# Table of band gap, effective hole mass, shear modulus and longitudinal speed of sound for crystals that contain oxygen

This page collects band gap, effective hole mass, shear modulus and longitudinal speed of sound for 12 crystals that contain oxygen. All values come from PBEsol calculations in VASP.

```
crystal     structure  band gap (eV)  hole mass (mₑ)  shear modulus (GPa)  longitudinal speed of sound (km/s)
Ag2SiO3          Cmcm          0.979            1.12                22.85                               4.258
TiSiSn2O8         P-1          1.835            1.64               113.27                               7.928
PbSbAsO6         P312          1.967            0.64                50.43                               5.170
AsNO       I2_12_12_1          2.061            2.13                25.28                               4.348
Ba2TaAsO6       Fm-3m          2.192            0.33                76.44                               5.874
AlInO3            R3c          2.404            2.68               101.77                               7.165
TiGeN2O            Cc          2.577            1.85                37.90                               6.122
YTaGe2O8        I-4m2          3.651            2.58                84.40                               7.011
Mg4SiGeO8        P3m1          3.908            3.53                65.71                               7.550
LaOF             R-3m          4.242            2.15                53.91                               5.563
LuYO3          P2_1/m          4.254            0.81                49.33                               5.247
BPSO3              P1          4.753            2.12                50.61                               6.791
```

In most cases, a higher shear modulus goes together with a higher longitudinal speed of sound. Compare PbSbAsO6 with TiGeN2O: PbSbAsO6 has the higher shear modulus, 50.43 GPa against 37.90 GPa, while its longitudinal speed of sound of 5.170 km/s is lower than the 6.122 km/s of TiGeN2O. Ba2TaAsO6 and BPSO3 likewise go against it. With 76.44 GPa, Ba2TaAsO6 has a higher shear modulus than BPSO3 with 50.61 GPa, yet the longitudinal speed of sound of Ba2TaAsO6 (5.874 km/s) is lower than that of BPSO3 (6.791 km/s). TiSiSn2O8 shows the highest shear modulus in the table, at 113.27 GPa, while Ag2SiO3 has the lowest, at 22.85 GPa.